### Minimum direct gaps of crystals that contain strontium

This table covers 9 crystals that contain strontium. Their minimum direct gaps were calculated with r2SCAN0 using VASP 6.6.1. The crystal structures had been relaxed with PBEsol before these calculations. The column of mean atomic masses is taken from the formulas and not from the calculations.

| crystal | structure | minimum direct gap (eV) | mean atomic mass (u) |
|---|---|---|---|
| SrPbO2 | P4/mmm | 1.61 | 81.70 |
| SrMg2Bi2 | P-3m1 | 2.16 | 110.84 |
| SrMg2As2 | P-3m1 | 3.45 | 57.21 |
| SrTi2SnO6 | P4/mmm | 3.69 | 39.81 |
| SrTiO3 | P4/mbm | 4.52 | 36.70 |
| SrLa2TiO6 | R32 | 4.59 | 50.93 |
| SrSnO3 | cubic perovskite | 5.27 | 50.87 |
| CsSrF3 | cubic perovskite | 9.67 | 55.50 |
| Sr2CaF6 | Immm | 10.36 | 36.59 |

Sr2CaF6 shows the largest minimum direct gap in the table (10.36 eV), while SrPbO2 shows the smallest (1.61 eV). In most cases, a crystal whose minimum direct gap is larger has a lower mean atomic mass. Against the trend, CsSrF3 combines a larger minimum direct gap than SrTi2SnO6 (9.67 eV versus 3.69 eV) with a higher mean atomic mass (55.50 u versus 39.81 u).